## Results for crystals of space group R3m: mean nearest-neighbour distance, formation energy, density of states near the Fermi level and density

Using VASP 6.6.1 at the optB88-vdW level, we calculated the mean nearest-neighbour distance, formation energy, density of states near the Fermi level and density of 10 crystals of space group R3m. The values are listed below.

| crystal | mean nearest-neighbour distance (Å) | formation energy (eV/atom) | DOS within 0.2 eV of the Fermi level (states/eV per atom) | density (g/cm³) |
|---|---|---|---|---|
| ZnTlAsSe | 2.55 | -0.196 | 0.0 | 6.31 |
| AlCuTe2 | 2.59 | -0.307 | 0.1 | 5.09 |
| Sc2GeTe4 | 2.86 | -0.904 | 0.2 | 5.32 |
| In2GeTe4 | 2.94 | -0.224 | 0.2 | 6.23 |
| ZnPtAs2 | 2.43 | -0.026 | 0.5 | 7.53 |
| ZnRuAs2 | 2.39 | 0.144 | 0.8 | 5.97 |
| CoCu2Pt | 2.56 | 0.037 | 0.9 | 12.24 |
| NiCu2Pt | 2.55 | -0.015 | 0.9 | 12.28 |
| Cu2PtIr | 2.60 | 0.037 | 1.0 | 15.47 |
| Cu2PtRh | 2.59 | 0.002 | 1.1 | 12.94 |

The formation energy and the density of states near the Fermi level broadly move together. A crystal with a higher formation energy will usually have a higher density of states near the Fermi level, though not always. Compare ZnRuAs2 with Cu2PtRh: ZnRuAs2 has the higher formation energy (0.144 eV/atom against 0.002 eV/atom) but the lower density of states near the Fermi level (0.8 states/eV per atom against 1.1 states/eV per atom). ZnTlAsSe likewise does not follow the trend when set against Sc2GeTe4. Its formation energy is higher (-0.196 eV/atom versus -0.904 eV/atom), whereas its density of states near the Fermi level is lower (0.0 states/eV per atom versus 0.2 states/eV per atom).